The minimum direct gap, electron affinity and ionisation energy of films with (010) faces that contain sulfur from calculations

In this section we compare 6 films with (010) faces that contain sulfur. With HISS in the unnamed plane-wave code, we calculate their minimum direct gap, electron affinity and ionisation energy, which the table lists. The crystal structures come from an earlier relaxation with HSE06.

```
crystal          crystal structure    film  minimum direct gap (eV)  electron affinity (eV)  ionisation energy (eV)
SrS3(010)                     Aea2   8.1 Å                      3.1                    2.97                     6.0
Ag2GeTeS2(010)                Imm2  17.8 Å                      1.5                    4.39                     5.9
Pb7Se2S5(010)                 C2/m   8.5 Å                      1.2                    3.71                     4.9
Sc2TeS2(010)                  Immm  10.1 Å                      2.6                    3.75                     6.3
Ga2In2Te5S(010)                 Cm   4.2 Å                      2.3                    4.08                     6.4
Mg2CdSeS2(010)              Cmc2_1   3.6 Å                      4.4                    2.73                     7.1
```

The highest ionisation energy we find is that of Mg2CdSeS2(010), 7.1 eV, and the lowest ionisation energy is that of Pb7Se2S5(010), 4.9 eV. Most crystals follow one pattern here: the larger the minimum direct gap, the higher the ionisation energy. SrS3(010) does not follow this trend. Its minimum direct gap is larger than that of Ga2In2Te5S(010) (3.1 eV against 2.3 eV), but its ionisation energy is lower (6.0 eV against 6.4 eV).